The degree of spin polarisation near the Fermi level, density of states near the Fermi level and net spin moment per atom of 13 crystals that contain iron were determined by LDA calculations in SIESTA and are presented below. All calculations were performed on structures previously relaxed at the PBEsol level.

```
crystal     structure  degree of spin polarisation (%)  DOS within 0.2 eV of the Fermi level (states/eV per atom)  net moment per atom (μB)
FeNi2Pt          Pmmm                            51.93                                                      1.109                     1.063
FeCoNi2          Pmmm                            60.15                                                      1.004                     1.350
FeCoB2         P2_1/m                            66.45                                                      0.697                     0.245
FeNi6Sb        P4/mmm                            45.60                                                      0.747                     0.633
Fe5Co3          Im-3m                            36.33                                                      0.560                     2.267
MnFeCo5Pt        Pmmm                            20.99                                                      1.817                     1.204
FeNiPd           Imm2                            56.23                                                      0.741                     1.226
MnFeCo3Ni3       P4mm                            16.27                                                      1.415                     1.147
FeCo4          I4/mmm                            43.96                                                      1.100                     1.723
Mn3Fe3Pb2       P-6m2                            31.58                                                      0.797                     1.420
Fe2Ni2Ir         R-3m                            15.50                                                      1.161                     1.146
FeCoNi           I4mm                            62.21                                                      1.180                     1.566
FeNi2            Pmmm                            61.56                                                      1.048                     1.258
```

Among the crystals considered, Fe5Co3 has the largest net spin moment per atom (2.267 μB), while FeCoB2 has the smallest (0.245 μB). For the crystals listed, the net spin moment per atom shows no evident dependence on the density of states near the Fermi level.